### Computed lattice parameter a and density for a set of crystals of space group P-43m that contain sulfur

For 12 crystals of space group P-43m that contain sulfur, the lattice parameter a and density were computed with PET-OMat-S using UPET 0.3.1, and the results are collected in the following table.

| crystal | a (Å) | density (g/cm³) |
|---|---|---|
| Mg3ZnS4 | 5.64 | 2.473 |
| Cd4TeS3 | 6.11 | 4.900 |
| Zn3HgS4 | 5.58 | 5.013 |
| TaCu3S4 | 5.53 | 4.908 |
| Hg4Se3S | 6.20 | 7.452 |
| Sc3BePS4 | 5.64 | 2.811 |
| Cd4Se3S | 6.14 | 5.157 |
| BeBi3PS4 | 6.07 | 5.897 |
| ZnHg3S4 | 5.86 | 6.576 |
| Be4Se3S | 5.10 | 3.811 |
| RbK3Na4S4 | 7.15 | 1.925 |
| MgZn3S4 | 5.51 | 3.460 |

When the lattice parameter a is compared with the density across the table, no systematic trend emerges. The smallest lattice parameter a was calculated for Be4Se3S, 5.10 Å, whereas RbK3Na4S4 reaches the largest lattice parameter a in the set, 7.15 Å.